Densities of states near the Fermi level of crystals that contain selenium

This entry collects densities of states near the Fermi level of 17 crystals that contain selenium. We calculated everything with LDA, using FLEUR MaX-R8.1. Structures come from an earlier relaxation with PBE+D3(BJ). The mean atomic mass doesn't depend on the calculations at all. It follows from the formula.

```
crystal      structure  mean atomic mass (u)  DOS within 0.2 eV of the Fermi level (states/eV per atom)
TiSn2Se6           R-3                  84.3                                                      0.474
YMoSe3            P3m1                  84.4                                                      0.890
HfTeSe           P-6m2                 128.4                                                      0.363
PtSnSe2S2        P-3m1                  89.3                                                      0.136
WSnSe2S2          P3m1                  87.4                                                      0.260
Hf2TaSe3S3        P3m1                  96.8                                                      0.293
NbMoSe4             Cm                  84.1                                                      0.556
ReTeSe          P6_3mc                 130.9                                                      0.813
TaPtSe2S2         C2/m                  99.7                                                      0.589
ScNbSe4          P-6m2                  75.6                                                      1.046
Hf2Te3Se          P3m1                 136.5                                                      0.315
NbWSe2S2          P3m1                  83.1                                                      0.467
NbWTeSe3          P3m1                 106.9                                                      0.687
SnTeSe           P-3m1                 108.4                                                      0.471
ZrHf2Te3Se3       P3m1                 118.7                                                      0.254
Ta4SeS            P4mm                 139.1                                                      0.520
ReWSe4           P-6m2                 114.3                                                      0.585
```

In this table, mean atomic mass and density of states near the Fermi level don't show any clear relation. The density of states near the Fermi level of ScNbSe4 is highest in the table at 1.046 states/eV per atom, while that of PtSnSe2S2 is lowest at 0.136 states/eV per atom.

On average, the density of states near the Fermi level is 0.306 states/eV per atom for the 4 crystals that contain hafnium and 0.576 states/eV per atom for the others. HfTeSe and ReTeSe have nearly the same mean atomic mass (128.4 u and 130.9 u) but clearly different densities of states near the Fermi level: 0.363 states/eV per atom and 0.813 states/eV per atom.